For 10 crystals of three elements, the minimum direct gap and formation energy were calculated with LDA. The calculations were performed with SIESTA 5.4.2, and the results are collected in the table. The mean atomic mass is given for reference and is derived from the chemical formula alone.

```
crystal   structure  minimum direct gap (eV)  mean atomic mass (u)  formation energy (eV/atom)
Pb8Se7S        Pmmm                    0.192                 140.2                       −0.61
AlIn5N6       P-4m2                    0.202                  57.1                       −0.58
Cd4HgTe5       Imm2                    0.434                 128.8                       −0.20
Zn6Te5S        P31m                    1.161                  88.5                       −0.33
CaBe2As2      P-3m1                    1.252                  41.6                       −0.66
YGaN2            Cm                    1.449                  46.7                       −1.37
Sr4Te3Se      Pm-3m                    1.792                 101.5                       −1.93
KIn2Cl3        Immm                    1.911                  62.5                       −1.38
Mg5Se2S3        R3m                    2.701                  37.6                       −1.42
GaAlN2       Pmn2_1                    3.240                  31.2                       −1.44
```

Of the crystals listed, Cd4HgTe5 has the highest formation energy (−0.20 eV/atom) and Sr4Te3Se the lowest formation energy (−1.93 eV/atom). Where the minimum direct gap is larger, the formation energy is mostly lower. This trend is not followed by Cd4HgTe5 and Pb8Se7S. For Cd4HgTe5, the minimum direct gap is 0.434 eV and the formation energy is −0.20 eV/atom, while for Pb8Se7S they are 0.192 eV and −0.61 eV/atom. Thus the minimum direct gap of Cd4HgTe5 is larger, but its formation energy is higher.